## Crystals that contain niobium: net spin moments per atom

For 8 crystals that contain niobium I ran PBE+rVV10L calculations in VASP. The table gives the resulting net spin moments per atom. Structural relaxation was done separately, with PBEsol. Unlike the other columns, the mean atomic mass needs no calculation. The formula gives it.

| crystal | structure | mean atomic mass (u) | net moment per atom (μB) |
|---|---|---|---|
| Ti2NbVO8 | Immm | 31 | 0.2 |
| NbVO4 | Cmmm | 35 | 0.3 |
| NbFeO4 | Cmmm | 35 | 0.0 |
| HfTiNbVO8 | Cm | 42 | 0.2 |
| NbRuO4 | Cmmm | 43 | 0.0 |
| TiNbAl2Co8 | R3m | 56 | 0.5 |
| TiTa2NbCo8 | R3m | 81 | 0.1 |
| TiNbCo8W2 | R3m | 82 | 0.3 |

In this table the mean atomic mass does not follow the net spin moment per atom in any clear way. The 5 crystals that contain titanium have a mean net spin moment per atom of 0.3 μB. The others average 0.1 μB.